# Substitution energy, change in volume per atom and distance to the site's neighbours calculated for point defects in crystals that contain indium

The table below lists the substitution energy, change in volume per atom and distance to the site's neighbours of 9 point defects in crystals that contain indium, all calculated with PBEsol in the unnamed plane-wave code.

```
crystal,crystal structure,defect,substitution energy (eV),change in volume (%),mean distance to neighbours (Å)
In,I4/mmm,"Ga-doped, cell of 32 atoms",0.14,-0.9,3.2560
LiInSe2,I4_1/amd,"Sb-doped, cell of 32 atoms",2.02,1.2,2.9443
InP,rock salt,"Te-doped, cell of 54 atoms",-0.24,1.4,2.9227
In3Ni2,P-3m1,"Au-doped, cell of 30 atoms",0.23,2.1,2.8368
GaIn2AsP2,Cm,"Pb-doped, cell of 36 atoms",1.45,1.4,2.7013
InSb,zinc blende,"Au-doped, cell of 32 atoms",0.96,-1.4,2.6565
InAgS2,I-42d,"Zn-doped, cell of 32 atoms",0.50,-2.0,2.3272
La2ScInO6,P2_1/c,"Sn-doped, cell of 40 atoms",1.40,0.9,2.1633
KInP2S7,C2,"Si-doped, cell of 33 atoms",-0.19,0.3,2.1356
```

Within this set, knowing the substitution energy of a crystal said little about its change in volume per atom. In this set, the substitution energy was highest for Sb-doped LiInSe2, with 2.02 eV, and lowest for Te-doped InP, with −0.24 eV.

The defect energies were for neutral defects, with atoms added or removed by exchange with the pure elements.